## Point defects in crystals that contain ruthenium compared by maximum shift of a host atom and outward shift of the neighbours

The table lists the maximum shift of a host atom and outward shift of the neighbours of 17 point defects in crystals that contain ruthenium, calculated with r2SCAN in the unnamed code.

| crystal | crystal structure | defect | max. shift of a host atom (Å) | mean outward shift of neighbours (Å) |
|---|---|---|---|---|
| Al3Ru4Mo | I4/mmm | Ru-on-Mo antisite, cell of 32 atoms | 0.01 | 0.00 |
| Co7RuSi8 | R3 | Co vacancy (site 2 of 3), cell of 31 atoms | 0.10 | -0.03 |
| Al6CoRh2Ru3 | Cmmm | Ru vacancy (site 1 of 2), cell of 35 atoms | 0.03 | -0.01 |
| TiRuO4 | P-42_1m | Ti-on-Ru antisite, cell of 24 atoms | 0.09 | -0.02 |
| RuWN2 | P3m1 | W vacancy (site 1 of 2), cell of 31 atoms | 0.46 | 0.01 |
| CaRu2O6 | P-31m | O vacancy, cell of 26 atoms | 0.17 | -0.06 |
| Ru4Si3Ge | R3 | Ge-on-Si antisite, cell of 32 atoms | 0.06 | 0.02 |
| ThRu2 | I4_1/amd | Ru-on-Th antisite, +1% biaxial strain in the (001) plane, cell of 24 atoms | 0.25 | -0.12 |
| Al6CoNi3Ru2 | Cmmm | Al-on-Ni antisite (8-fold site), cell of 36 atoms | 0.11 | 0.11 |
| TaRuSb | half-Heusler | Sb-on-Ru antisite, cell of 24 atoms | 0.19 | 0.15 |
| LiRuBi2O6 | P2_1/c | O vacancy (4-fold site), cell of 39 atoms | 0.32 | 0.08 |
| RhRu3 | P-6m2 | Rh-on-Ru antisite (next to 12 Ru), cell of 36 atoms | 0.01 | 0.01 |
| AlGa5Ru6 | Pmmm | Al-on-Ga antisite (site 1 of 3), cell of 24 atoms | 0.02 | 0.00 |
| RuW | WC type | Ru vacancy, cell of 35 atoms | 0.05 | 0.00 |
| MgRuSn4 | I4/mcm | Mg vacancy, cell of 23 atoms | 0.11 | -0.07 |
| K2RuMoO6 | P4/mmm | O vacancy (next to 2 Ru), cell of 29 atoms | 0.24 | 0.13 |
| NiRuSiGe | P2_1 | Si-on-Ru antisite, cell of 32 atoms | 0.32 | 0.00 |

The Sb-on-Ru antisite in TaRuSb has the largest outward shift of the neighbours in the table (0.15 Å). The smallest outward shift of the neighbours is found for the Ru-on-Th antisite in ThRu2 (-0.12 Å). In this set of crystals, maximum shift of a host atom and outward shift of the neighbours appear to be unrelated.